### Point defects in crystals that contain magnesium and their calculated distance to the site's neighbours, maximum atomic spin moment, change in volume per atom and gap between filled and empty levels

We list 6 point defects in crystals that contain magnesium in the table below. Each row shows the distance to the site's neighbours, maximum atomic spin moment, change in volume per atom and gap between filled and empty levels of one crystal. These values were computed with PBEsol in the unnamed code.

<table>
<tr><th>crystal</th><th>crystal structure</th><th>defect</th><th>mean distance to neighbours (Å)</th><th>max. spin moment of an atom (μB)</th><th>change in volume (%)</th><th>gap between filled and empty levels (eV)</th></tr>
<tr><td>MgO2</td><td>Pa-3</td><td>Bi-doped, cell of 48 atoms</td><td>2.34</td><td>0.43</td><td>3.9</td><td>1.07</td></tr>
<tr><td>Mg2Zn5O7</td><td>R3m</td><td>Ag-doped, cell of 42 atoms</td><td>2.19</td><td>0.27</td><td>1.2</td><td>0.00</td></tr>
<tr><td>MgSiO3</td><td>Cmcm</td><td>8.33% Bi</td><td>2.15</td><td>0.17</td><td>5.1</td><td>0.04</td></tr>
<tr><td>MgSe</td><td>zinc blende</td><td>Bi-doped, cell of 54 atoms</td><td>2.80</td><td>0.31</td><td>1.3</td><td>0.00</td></tr>
<tr><td>MgAl2O4</td><td>spinel</td><td>Zn-doped, cell of 56 atoms</td><td>2.04</td><td>0.15</td><td>0.8</td><td>0.00</td></tr>
<tr><td>MgSc2GeO6</td><td>P2_1/c</td><td>F-doped, cell of 40 atoms</td><td>2.20</td><td>0.13</td><td>2.2</td><td>0.34</td></tr>
</table>

Crystals with a larger change in volume per atom mostly have a larger gap between filled and empty levels as well. MgSiO3 with 8.33% Bi and Bi-doped MgO2 form an exception. MgSiO3 with 8.33% Bi has the larger change in volume per atom of the two, with 5.1 % against 3.9 %. Its gap between filled and empty levels, however, is smaller, with 0.04 eV against 1.07 eV.